Maximum shift of a host atom and outward shift of the neighbours of indium vacancies, a worked exercise

For this exercise we take 20 indium vacancies and tabulate their maximum shift of a host atom and outward shift of the neighbours. Every value was calculated with PBEsol, using the unnamed plane-wave code.

| crystal | crystal structure | defect | max. shift of a host atom (Å) | mean outward shift of neighbours (Å) |
|---|---|---|---|---|
| Sc3InO | Pm-3m | In vacancy, cell of 34 atoms | 0.02 | 0.0 |
| Hf2InPt2Sb | I-42d | In vacancy, cell of 23 atoms | 0.08 | 0.0 |
| ScAlInN3 | P-3m1 | In vacancy (site 2 of 2), cell of 47 atoms | 0.13 | 0.1 |
| Y2ScInN4 | C2/m | In vacancy, cell of 31 atoms | 0.15 | 0.1 |
| Sc2GaIn2N5 | R3m | In vacancy (site 2 of 2), cell of 29 atoms | 0.16 | 0.1 |
| GaIn3O6 | R3 | In vacancy (site 1 of 3), cell of 39 atoms | 0.19 | 0.1 |
| InCuSe2 | I-42d | In vacancy, cell of 31 atoms | 0.21 | -0.2 |
| GaIn5N6 | P3m1 | In vacancy (site 2 of 5), cell of 35 atoms | 0.26 | 0.2 |
| In4CuAg | I422 | In vacancy, cell of 23 atoms | 0.31 | -0.1 |
| La2InNi2 | P4/mbm | In vacancy, cell of 29 atoms | 0.31 | 0.1 |
| Ga2InP3 | I-4m2 | In vacancy, cell of 29 atoms | 0.41 | -0.4 |
| GaInAs2 | P3m1 | In vacancy (site 1 of 3), cell of 47 atoms | 0.44 | -0.4 |
| GaIn3Sb4 | I-42m | In vacancy (site 2 of 2), cell of 39 atoms | 0.48 | -0.5 |
| GaIn3As4 | Cm | In vacancy (site 3 of 3), cell of 31 atoms | 0.51 | -0.4 |
| Ga2In3As5 | Imm2 | In vacancy (site 1 of 2), cell of 29 atoms | 0.53 | -0.4 |
| InAlSb2 | R3m | In vacancy, cell of 27 atoms | 0.57 | -0.5 |
| In5Sb2AsP2 | R3m | In vacancy (next to 1 P and 3 Sb), cell of 29 atoms | 0.64 | -0.6 |
| ZnIn2Se4 | I-4 | In vacancy (site 2 of 2), −1% biaxial strain in the (001) plane, cell of 34 atoms | 0.88 | -0.7 |
| In5Ag2 | C2/m | In vacancy (site 3 of 3), cell of 27 atoms | 1.20 | -0.2 |
| GaInTeSe | – | In vacancy, sheet, cell of 35 atoms | 1.28 | -0.8 |

Crystals with a larger maximum shift of a host atom tend, on the whole, to have a smaller outward shift of the neighbours. Compare the In vacancy in GaIn5N6 with the In vacancy in Sc3InO. The maximum shift of a host atom of the In vacancy in GaIn5N6 is larger (0.26 Å against 0.02 Å), while its outward shift of the neighbours is larger (0.2 Å against 0.0 Å). A further case runs against the trend. For the In vacancy in In5Ag2 the maximum shift of a host atom is 1.20 Å and for the In vacancy in GaIn3Sb4 it is 0.48 Å, so the In vacancy in In5Ag2 has the larger maximum shift of a host atom. Even so, the outward shift of the neighbours of the In vacancy in In5Ag2, -0.2 Å, is larger than the -0.5 Å of the In vacancy in GaIn3Sb4. Of the crystals listed, 3 contain selenium. Their mean maximum shift of a host atom is 0.79 Å, against 0.38 Å for the others.